This entry collects 8 films with (11-20) faces. For each one, the ionisation energy, electron affinity and band gap were calculated with rSCAN, and the runs were done in VASP 6.6.1. The geometries used here come from an earlier relaxation with PBEsol, not with the method that produced the tabulated values.

```
crystal              crystal structure                    film  ionisation energy (eV)  electron affinity (eV)  band gap (eV)
Al2AsP(11-20)                      R3m                   7.9 Å                     5.9                     4.4           1.53
Ga3In2P5(11-20)                    R3m                   7.9 Å                     5.6                     4.1           1.54
AlInAs2(11-20)                     R3m                   8.3 Å                     5.5                     4.0           1.45
Al2PN(11-20)                      P3m1                   8.6 Å                     5.3                     3.8           1.50
Al2SbP(11-20)                      R3m                   4.1 Å                     5.8                     3.7           2.10
Ga5In3Bi2N10(11-20)                  –  8 Å, Bi at the surface                     4.9                     3.2           1.75
Sc3C2F(11-20)                    P-3m1                   9.9 Å                     3.5                     2.8           0.70
NaLi5P2(11-20)                    P3m1                  10.8 Å                     3.6                     2.1           1.50
```

As a rough rule in this set, the larger the electron affinity, the higher the ionisation energy, with some pairs breaking the pattern. Compare AlInAs2(11-20) with Al2SbP(11-20). The electron affinity is 4.0 eV for AlInAs2(11-20) and 3.7 eV for Al2SbP(11-20), so AlInAs2(11-20) has the larger electron affinity. Even so, its ionisation energy is lower: 5.5 eV against 5.8 eV.